# Minimum optical phonon frequency, shear modulus and Debye temperature in crystals that contain beryllium, calculated values

The table lists minimum optical phonon frequency, shear modulus and Debye temperature for 16 crystals that contain beryllium. All values were calculated with PET-MAD-S 1.6 in UPET 0.3.1.

| crystal | structure | min. optical phonon at Γ (cm⁻¹) | shear modulus (GPa) | elastic Debye temperature (K) |
|---|---|---|---|---|
| KBeN | Cmce | 84.34 | 49.03 | 604 |
| BeAuSb | P6_3mc | 29.16 | 15.24 | 162 |
| HfBeAg2S4 | I-42m | 41.79 | 13.62 | 197 |
| Be2Cd4Te5Se | Pmm2 | 28.39 | 19.48 | 202 |
| MgBeHg2Te4 | P3m1 | 20.86 | 14.79 | 163 |
| Zn2BeS3 | P3m1 | 70.87 | 41.40 | 427 |
| BeInAs | P6_3/mmc | -28.84 | 16.24 | 213 |
| Be2Cd2Te3Se | R3m | 30.67 | 22.95 | 228 |
| BeAg2PbS4 | I-42m | 48.38 | 18.78 | 225 |
| LiBeAs | P6_3/mmc | 71.75 | 36.27 | 443 |
| Be4CdSe2S3 | R3m | 45.75 | 42.88 | 427 |
| Be2PbP2 | P-3m1 | 41.44 | 38.17 | 337 |
| BeGeAs2 | P3m1 | 71.51 | 47.11 | 380 |
| K2Be2SbAs | P-6m2 | 54.08 | 27.93 | 330 |
| MgZn2BeTe4 | P3m1 | 34.00 | 21.72 | 228 |
| BeCd2SeS2 | Imm2 | 57.08 | 25.54 | 277 |

A higher Debye temperature mostly goes with a higher minimum optical phonon frequency in this table. Compare BeInAs with BeAuSb. BeInAs has the higher Debye temperature (213 K against 162 K), but its minimum optical phonon frequency is lower (-28.84 cm⁻¹ against 29.16 cm⁻¹). Be2Cd2Te3Se against HfBeAg2S4 is likewise an exception. Debye temperature: 228 K for Be2Cd2Te3Se, 197 K for HfBeAg2S4. Minimum optical phonon frequency: 30.67 cm⁻¹ for Be2Cd2Te3Se, 41.79 cm⁻¹ for HfBeAg2S4. So Be2Cd2Te3Se has the higher Debye temperature but the lower minimum optical phonon frequency. For minimum optical phonon frequency, the top value is 84.34 cm⁻¹, for KBeN. The bottom value is -28.84 cm⁻¹, for BeInAs. Negative frequencies in the table are imaginary frequencies. Where one appears, the structure is not stable in this form.